### Computed densities of states near the Fermi level of crystals of two elements

This table holds densities of states near the Fermi level of 15 crystals of two elements. None of it is measured. I calculated everything with PBEsol+SOC in FLEUR. Before computing the values, I relaxed the structures with r2SCAN. Unlike the other columns, the mean atomic mass needs no calculation. The formula gives it.

| crystal | structure | mean atomic mass (u) | DOS within 0.2 eV of the Fermi level (states/eV per atom) |
|---|---|---|---|
| InAg2 | Cmcm | 110.2 | 0.3 |
| Al7Cu | Fm-3m | 31.6 | 0.3 |
| CuPd | CsCl type | 85.0 | 1.0 |
| CuAg | CsCl type | 85.7 | 0.3 |
| LaH3 | Fm-3m | 35.5 | 0.0 |
| NbN | NiAs type | 53.5 | 0.2 |
| YTe | WC type | 108.3 | 1.4 |
| InAs | rock salt | 94.9 | 0.6 |
| YP | rock salt | 59.9 | 0.1 |
| Al7Ag | Fm-3m | 37.1 | 0.3 |
| Pt3Rh | P4/mmm | 172.0 | 1.8 |
| LaMg3 | Fm-3m | 53.0 | 0.5 |
| CoSi2 | fluorite | 38.4 | 0.3 |
| LuTe | WC type | 151.3 | 1.0 |
| La2Sb | I4/mmm | 133.2 | 1.4 |

The density of states near the Fermi level is highest for Pt3Rh, with 1.8 states/eV per atom, and lowest for LaH3, with 0.0 states/eV per atom. Where the mean atomic mass is higher, the density of states near the Fermi level is mostly higher as well. One exception: InAg2 has a higher mean atomic mass than CuPd, 110.2 u against 85.0 u, but its density of states near the Fermi level is lower, 0.3 states/eV per atom against 1.0 states/eV per atom. The tendency fails likewise for YP and Al7Cu. Of the two, YP has the higher mean atomic mass (59.9 u versus 31.6 u), but its density of states near the Fermi level is lower, at 0.1 states/eV per atom versus 0.3 states/eV per atom. InAg2 and YTe have nearly the same mean atomic mass, 110.2 u and 108.3 u, but clearly different densities of states near the Fermi level: 0.3 states/eV per atom and 1.4 states/eV per atom.